**Computed maximum zone-centre phonon frequency without LO shift and effective electron mass in crystals of four elements**

Here I collect 12 crystals of four elements together with their maximum zone-centre phonon frequency without LO shift and effective electron mass. All values come from my own PBE calculations in VASP 6.6.1.

```
crystal            max. phonon at Γ, no LO shift (cm⁻¹)  electron mass (mₑ)
LuBe2N2Cl (P-6m2)                                   807               0.912
Sr2ZrTiO6 (Pmm2)                                    736               0.795
CsLiTeO4 (I-4)                                      770               0.775
Sr2ZrTiO6 (Amm2)                                    785               0.689
AlGaCu2O4 (C2/m)                                    703               0.508
HfSiGe2O8 (P2)                                      801               0.384
Sr2HfGeO6 (Fm-3m)                                   805               0.368
NaAgBrCl (R3m)                                      156               0.310
Al2GaAsN2 (P2_1)                                    639               0.181
ZnIn4CdO8 (F-43m)                                   591               0.158
Mg2CdHgSe4 (Pmm2)                                   269               0.109
AlGaSbAs (Cm)                                       335               0.047
```

Broadly, I see effective electron mass and maximum zone-centre phonon frequency without LO shift rising and falling together here, in the sense that a larger effective electron mass tends to come with a higher maximum zone-centre phonon frequency without LO shift. Not every pair fits. For Sr2ZrTiO6 (Pmm2) and Sr2HfGeO6 the effective electron mass is 0.795 mₑ and 0.368 mₑ, the maximum zone-centre phonon frequency without LO shift 736 cm⁻¹ and 805 cm⁻¹, so Sr2ZrTiO6 (Pmm2) has the lower maximum zone-centre phonon frequency without LO shift in spite of its larger effective electron mass. Another exception I want to point out is CsLiTeO4 against HfSiGe2O8: CsLiTeO4 has the larger effective electron mass (0.775 mₑ versus 0.384 mₑ), but its maximum zone-centre phonon frequency without LO shift of 770 cm⁻¹ is lower than the 801 cm⁻¹ of HfSiGe2O8. At one end of the range in effective electron mass stands LuBe2N2Cl with 0.912 mₑ, at the other AlGaSbAs with 0.047 mₑ.

I should add that calculations of this kind cannot show whether every crystal here can be made. Some exist only on paper.